For 12 germanium vacancies I calculated the maximum shift of a host atom and outward shift of the neighbours with PBEsol, using GPAW 26.7.0. The results are in the table.

| crystal | crystal structure | defect | max. shift of a host atom (Å) | mean outward shift of neighbours (Å) |
|---|---|---|---|---|
| Ge4TeSeS2 | – | Ge vacancy (next to 2 S and 1 Te), sheet, cell of 31 atoms | 0.4 | 0.28 |
| GeSb2Te3Se | – | Ge vacancy, sheet, cell of 27 atoms | 0.3 | -0.32 |
| Ge3Sn | P3m1 | Ge vacancy (site 3 of 6), cell of 31 atoms | 0.5 | -0.48 |
| Mg2SiGeO6 | R3 | Ge vacancy, cell of 39 atoms | 0.3 | 0.19 |
| Ge7C | P-43m | Ge vacancy (next to 4 Ge), cell of 31 atoms | 0.5 | -0.41 |
| GeC | – | Ge vacancy, sheet, cell of 31 atoms | 0.1 | -0.06 |
| Si2GeC | Pmm2 | Ge vacancy (site 3 of 3), cell of 31 atoms | 0.5 | -0.42 |
| Si5Ge7 | Pm | Ge vacancy (site 5 of 7), cell of 23 atoms | 0.6 | -0.43 |
| Si2Ge | P3m1 | Ge vacancy (site 1 of 4), cell of 47 atoms | 0.6 | -0.37 |
| Si3Ge7 | Imm2 | Ge vacancy (site 3 of 4), cell of 29 atoms | 0.5 | -0.42 |
| Si9Ge | I-4m2 | Ge vacancy, cell of 49 atoms | 0.5 | -0.40 |
| SiGeO4 | Cmmm | Ge vacancy, −2.25% biaxial strain in the (001) plane, cell of 23 atoms | 0.1 | 0.05 |

- The Ge vacancy in Ge4TeSeS2 had the largest outward shift of the neighbours in the table (0.28 Å), and the Ge vacancy in Ge3Sn had the smallest outward shift of the neighbours (-0.48 Å).
- The maximum shift of a host atom and the outward shift of the neighbours tended to move in opposite directions: where the maximum shift of a host atom was larger, the outward shift of the neighbours was mostly smaller.
- The Ge vacancy in Si2Ge and the Ge vacancy in Ge3Sn did not fit this. The maximum shift of a host atom of the Ge vacancy in Si2Ge was larger (0.6 Å against 0.5 Å), but its outward shift of the neighbours was larger, -0.37 Å against -0.48 Å.